For 18 crystals of two elements, the table reports the density of states near the Fermi level, density and volume per atom as calculated with HSE06 in the unnamed code. Unlike the other columns, the mean atomic mass follows directly from the formula, not from the calculations.

| crystal | DOS within 0.2 eV of the Fermi level (states/eV per atom) | density (g/cm³) | mean atomic mass (u) | volume per atom (Å³) |
|---|---|---|---|---|
| TiAl5 (R32) | 0.300 | 3.139 | 30 | 16.12 |
| Al7Ru (Cmmm) | 0.392 | 3.998 | 36 | 15.05 |
| Ti2C (CdI2 type) | 0.425 | 4.558 | 36 | 13.08 |
| NbO2 (P4_2/mnm) | 0.281 | 5.957 | 42 | 11.61 |
| Ti3Mo2 (R-3m) | 0.700 | 6.890 | 67 | 16.17 |
| LiNi8 (I4/mmm) | 0.343 | 7.953 | 53 | 11.05 |
| NiGe (Pnma) | 0.188 | 8.280 | 66 | 13.17 |
| MoGe (P2_13) | 0.511 | 9.243 | 84 | 15.14 |
| Al2Ir (P-62m) | 0.183 | 9.481 | 82 | 14.37 |
| Lu2C (R-3m) | 0.295 | 9.544 | 121 | 20.99 |
| Hf2N (CdI2 type) | 0.536 | 13.206 | 124 | 15.55 |
| Al3Ir5 (Cmmm) | 0.362 | 15.768 | 130 | 13.72 |
| CoW (Pmma) | 0.630 | 15.922 | 121 | 12.66 |
| PtMo (Pmma) | 0.401 | 16.220 | 146 | 14.90 |
| W2C (Pnnm) | 0.389 | 17.091 | 127 | 12.30 |
| Pt2B (Pnnm) | 0.181 | 17.142 | 134 | 12.95 |
| W3N (P6_322) | 0.393 | 17.956 | 141 | 13.07 |
| AlIr7 (I4/mmm) | 0.527 | 20.416 | 172 | 13.95 |

The table reveals no clear link between the volume per atom and the density of states near the Fermi level.